### Calculated values of band gap, effective hole mass and effective electron mass for crystals with the zinc-blende structure

In the table that follows, 18 crystals with the zinc-blende structure are listed together with their band gap, effective hole mass and effective electron mass. These values were not measured but calculated, with WC in FLEUR MaX-R8.1. All structures used here had first been relaxed with PBEsol. Unlike the other columns, the mean atomic mass was not calculated but taken from the chemical formula.

| crystal | band gap (eV) | hole mass (mₑ) | mean atomic mass (u) | electron mass (mₑ) |
|---|---|---|---|---|
| MgSe | 2.50 | 0.49 | 52 | 0.185 |
| BeSe | 2.47 | 0.35 | 44 | 0.340 |
| MgTe | 2.33 | 0.40 | 76 | 0.165 |
| ZnS | 2.05 | 0.35 | 49 | 0.167 |
| BeTe | 1.83 | 0.28 | 68 | 0.343 |
| GaN | 1.69 | 0.35 | 42 | 0.155 |
| AlP | 1.46 | 0.35 | 29 | 0.316 |
| GaP | 1.45 | 0.20 | 50 | 0.311 |
| AlAs | 1.35 | 0.23 | 51 | 0.309 |
| SiC | 1.28 | 0.50 | 20 | 0.290 |
| ZnSe | 1.21 | 0.21 | 72 | 0.089 |
| AlSb | 1.13 | 0.17 | 74 | 0.328 |
| BAs | 1.10 | 0.23 | 43 | 0.298 |
| CdS | 0.98 | 0.27 | 72 | 0.110 |
| ZnO | 0.61 | 0.34 | 41 | 0.116 |
| SiGe | 0.48 | 0.15 | 50 | 0.262 |
| CdSe | 0.44 | 0.12 | 96 | 0.045 |
| GaAs | 0.35 | 0.06 | 72 | 0.021 |

Where the effective hole mass was larger, the band gap was mostly larger too. An exception was found in ZnO and GaP. Although the effective hole mass was larger for ZnO (0.34 mₑ) than for GaP (0.20 mₑ), the band gap of ZnO was smaller: 0.61 eV against 1.45 eV. The series ZnO 0.61 eV, ZnS 2.05 eV, ZnSe 1.21 eV, in which one element moved down its group, showed no steady trend in the band gap.